### Crystals that contain cadmium, formation energy and volume per atom

This entry collects formation energy and volume per atom of 14 crystals that contain cadmium. We calculated everything with SevenNet-0, using SevenNet.

| crystal | formation energy (eV/atom) | volume per atom (Å³) |
|---|---|---|
| CaMg2CdO4 (Cm) | -2.2389 | 14.89 |
| Mg2In2CdSiO8 (Cm) | -2.0422 | 12.43 |
| MgCdSiGeO6 (R3) | -1.9653 | 9.74 |
| ScAlCd4O7 (P6_3/mmc) | -1.8272 | 14.38 |
| RbCdCO3F (P-6m2) | -1.7651 | 15.20 |
| MgCdO2 (P4/mmm) | -1.7586 | 12.02 |
| MgCdNF (P3m1) | -0.9598 | 15.83 |
| CdPdO2 (Pmna) | -0.7254 | 14.62 |
| SrCd2Sb2 (P-3m1) | -0.5212 | 31.54 |
| Cd2PbTe2Se (Cm) | -0.4650 | 37.22 |
| CdCu3S4 (P3m1) | -0.2349 | 19.40 |
| MgCdSi2As4 (I-4) | -0.2347 | 24.58 |
| Zn11Cd (Pmm2) | 0.0227 | 15.83 |
| CdSiCS (P3m1) | 0.0310 | 16.00 |

The volume per atom runs from 9.74 Å³ for MgCdSiGeO6 up to 37.22 Å³ for Cd2PbTe2Se. Volume per atom and formation energy tend to go up together here: where the volume per atom is larger, the formation energy is mostly higher as well. Not every pair follows it. For CaMg2CdO4 the volume per atom is 14.89 Å³ and for MgCdO2 it is 12.02 Å³, but the formation energy of CaMg2CdO4 (-2.2389 eV/atom) is lower than that of MgCdO2 (-1.7586 eV/atom). MgCdNF and CdSiCS have nearly the same volume per atom (15.83 Å³ and 16.00 Å³) but clearly different formation energies: -0.9598 eV/atom and 0.0310 eV/atom. The 7 crystals that contain oxygen have a mean volume per atom of 13.33 Å³. For the others the mean is 22.91 Å³.